Table of band gaps for crystals that contain indium

The following 8 crystals that contain indium are shown with band gaps. The calculations used r2SCAN and were run in VASP. The geometries come from an earlier relaxation with PBE. The mean atomic mass is not a calculated result. It follows from the formula.

| crystal | structure | mean atomic mass (u) | band gap (eV) |
|---|---|---|---|
| Sc2AlIn2BN6 | Cm | 36.78 | 1.69 |
| In3Cu5O4 | C2/m | 60.52 | 0.00 |
| InAuTe2 | P3m1 | 141.75 | 0.00 |
| Mg5In | P-62m | 39.39 | 0.00 |
| Ga3In2AsP4 | Imm2 | 63.76 | 1.09 |
| AlInB4N6 | Cm | 22.42 | 0.00 |
| MgGaInO4 | Imma | 38.98 | 2.68 |
| GaInN2 | R-3m | 53.14 | 0.86 |

The table can be split by whether the crystals contain gallium. The 3 that do have a mean band gap of 1.54 eV. The others have a mean of 0.34 eV. The mean atomic mass does not follow the band gap in any clear way.